## Band gap and electron affinity across films that contain chlorine

The table below lists 6 films that contain chlorine with their band gap and electron affinity, all calculated with r2SCAN in VASP. These runs start from structures that had already been relaxed with LDA.

```
crystal,crystal structure,film,band gap (eV),electron affinity (eV)
TiClF(11-20),P6_3/mmc,8.1 Å,0.451,3.8
Ba2PCl(11-20),R-3m,11.4 Å,1.014,2.0
CsAg2Cl3(110),–,"8 Å, Ag at the surface",1.200,6.0
CsTl2Cl3(110),–,"8 Å, Tl at the surface",2.802,3.5
CsRb2Cl3(110),–,"8 Å, Rb at the surface",5.118,0.8
CsCl(110),–,"8 Å, Cs at the surface",5.229,0.5
```

There is a tendency for the electron affinity to be smaller where the band gap is larger. Compare CsAg2Cl3(110) with TiClF(11-20): at 1.200 eV against 0.451 eV, the band gap of CsAg2Cl3(110) is larger, while its electron affinity of 6.0 eV is larger than the 3.8 eV of TiClF(11-20). The band gap ranges from 0.451 eV for TiClF(11-20) up to 5.229 eV for CsCl(110).